# Substitution energy, maximum gap near the Fermi level and maximum atomic spin moment across tantalum-doped crystals, computed values

The values in the table are computed ones: the substitution energy, maximum gap near the Fermi level and maximum atomic spin moment of 11 tantalum-doped crystals, from r2SCAN runs in the unnamed code.

| crystal | crystal structure | defect | substitution energy (eV) | max. gap near the Fermi level (eV) | max. spin moment of an atom (μB) |
|---|---|---|---|---|---|
| Y2O3 | C2/m | Ta-doped, cell of 45 atoms | 5.10 | 3.6 | 0.78 |
| CaF2 | fluorite | Ta-doped, cell of 24 atoms | 8.73 | 6.7 | 0.69 |
| Cu2WP2Cl2 | – | Ta-doped, sheet, cell of 28 atoms | -1.15 | 0.5 | 0.16 |
| CaMoO4 | I4_1/a | Ta-doped, cell of 48 atoms | 0.00 | 3.5 | 0.14 |
| Sr2ZnMoO6 | I4/m | Ta-doped, cell of 40 atoms | -1.38 | 2.4 | 0.09 |
| Rb3Cr2Cl9 | P6_3/mmc | Ta-doped, cell of 28 atoms | 0.99 | 1.8 | 3.01 |
| ZnTe | wurtzite | Ta-doped, cell of 36 atoms | 3.52 | 0.7 | 1.65 |
| Na2MoO4 | spinel | Ta-doped, cell of 56 atoms | 0.59 | 4.6 | 0.20 |
| MgMoO4 | C2/m | Ta-doped, cell of 24 atoms | -0.01 | 3.3 | 0.37 |
| WO3 | Pmmn | Ta-doped, −1% biaxial strain in the (100) plane, cell of 32 atoms | -0.49 | 1.1 | 0.07 |
| Sr2Ti3O8 | C2/m | Ta-doped, cell of 26 atoms | 1.12 | 3.2 | 0.44 |

There is a tendency in the table: a larger maximum atomic spin moment mostly comes with a higher substitution energy. The tendency does not hold for Ta-doped Rb3Cr2Cl9 and Ta-doped CaF2. The maximum atomic spin moment of Ta-doped Rb3Cr2Cl9 is larger, 3.01 μB compared with 0.69 μB, but its substitution energy, 0.99 eV, is lower than that of Ta-doped CaF2, 8.73 eV. Averaged over the 7 crystals that contain oxygen, the maximum atomic spin moment is 0.30 μB. For the remaining crystals the average is 1.38 μB. These are neutral defects. Their energies are taken relative to the pure elements, with which atoms are exchanged.